For 7 point defects in crystals that contain arsenic, the distance to the site's neighbours, change in volume per atom and maximum gap near the Fermi level were calculated with r2SCAN, using the unnamed plane-wave code, and the results are collected in the following table.

```
crystal      crystal structure                      defect  mean distance to neighbours (Å)  change in volume (%)  max. gap near the Fermi level (eV)
In7As4P3                    R3   O-doped, cell of 28 atoms                             2.30                  -2.4                                0.25
InAs               zinc blende   P-doped, cell of 32 atoms                             2.54                  -0.4                                0.36
Ba2ZnAsN                P2_1/m  Cu-doped, cell of 40 atoms                             1.88                  -0.3                                0.70
BeSnAs2                  I-42d                      10% In                             2.62                  -0.2                                1.00
AlGa5As6                    R3   S-doped, cell of 24 atoms                             2.47                  -0.1                                0.76
Ga4In3As2P5                 Cm   S-doped, cell of 28 atoms                             2.52                   0.0                                1.05
Al5GaAs6                  Pmm2  Se-doped, cell of 48 atoms                             2.56                   0.1                                1.76
```

The maximum gap near the Fermi level is largest for Se-doped Al5GaAs6, at 1.76 eV, and smallest for O-doped In7As4P3, at 0.25 eV. As the change in volume per atom increases, the maximum gap near the Fermi level mostly increases too.

Compare S-doped AlGa5As6 with BeSnAs2 with 10% In. The change in volume per atom is larger for S-doped AlGa5As6 (-0.1 %, against -0.2 %), while the maximum gap near the Fermi level of S-doped AlGa5As6 is smaller (0.76 eV, against 1.00 eV). Of the crystals in the table, 3 contain gallium. Their mean maximum gap near the Fermi level is 1.19 eV, and that of the others 0.58 eV.